Calculations with rSCAN in VASP have given us the net spin moments per atom of 15 crystals of space group P-3m1, which are set out in the table below. We took the crystal structures as relaxed earlier with PBEsol. The mean atomic mass depends only on the formula, so it is not an outcome of the calculations.

| crystal | mean atomic mass (u) | net moment per atom (μB) |
|---|---|---|
| TiNb2O6 | 36.63 | 0.067 |
| ScTiAl2O6 | 24.28 | 0.100 |
| Ba2ReGeO6 | 62.95 | 0.300 |
| Li2MnF6 | 20.31 | 0.333 |
| TiNbCrN3 | 39.13 | 0.387 |
| ScAl2FeO6 | 25.08 | 0.500 |
| TiCrN2 | 31.97 | 0.657 |
| LiCrTe2 | 78.53 | 0.750 |
| CrAgTe2 | 103.77 | 0.764 |
| CrCuTe2 | 92.69 | 0.775 |
| CrAuTe2 | 126.04 | 0.810 |
| Co3Pt2 | 113.39 | 1.147 |
| SrEuAu2As2 | 130.56 | 1.164 |
| SrEuAg2As2 | 100.86 | 1.167 |
| Ho2SO2 | 78.78 | 1.600 |

- Among these crystals, Ho2SO2 has the largest net spin moment per atom, at 1.600 μB, while TiNb2O6 has the smallest, at 0.067 μB.
- As the mean atomic mass becomes higher, the net spin moment per atom generally becomes larger as well, though a few crystals may depart from this pattern.
- Against this trend, CrAuTe2 combines a higher mean atomic mass than Ho2SO2 (126.04 u versus 78.78 u) with a net spin moment per atom that is smaller (0.810 μB versus 1.600 μB).
- For the series CrCuTe2 0.775 μB, CrAgTe2 0.764 μB, CrAuTe2 0.810 μB, in which one element is exchanged for heavier members of its group, the net spin moment per atom changes direction along the way.
- Although the mean atomic mass of LiCrTe2 (78.53 u) is very close to that of Ho2SO2 (78.78 u), the two differ clearly in net spin moment per atom, with 0.750 μB against 1.600 μB.
- The mean net spin moment per atom of the 4 crystals that contain titanium is 0.303 μB. The crystals that remain have a mean net spin moment per atom of 0.846 μB.